The following table summarises the effective hole mass, band gap and lattice parameter a obtained so far for 8 crystals of space group P-6m2 that contain nitrogen. Every value comes from a calculation with r2SCAN, run in the unnamed plane-wave code.

| crystal | hole mass (mₑ) | band gap (eV) | a (Å) |
|---|---|---|---|
| GaAlN2 | 0.48 | 2.4 | 3.301 |
| ScAlN2 | 0.40 | 2.2 | 3.524 |
| Al2GaInN4 | 0.60 | 1.8 | 3.453 |
| Sc3InN4 | 0.34 | 1.7 | 3.724 |
| Sc5GaN6 | 0.34 | 1.4 | 3.671 |
| Y5GaN6 | 0.35 | 1.4 | 3.968 |
| InAlN2 | 0.60 | 1.1 | 3.557 |
| YAlN2 | 0.29 | 0.8 | 3.739 |

For the rest of the table the mean effective hole mass is 0.37 mₑ, whereas for the 3 crystals that contain indium it is 0.51 mₑ. On the whole, crystals with a larger lattice parameter a tend to have a smaller effective hole mass, although the trend is not without exceptions. Against this trend, Y5GaN6 combines a larger lattice parameter a than Sc3InN4 (3.968 Å versus 3.724 Å) with an effective hole mass that is larger (0.35 mₑ versus 0.34 mₑ).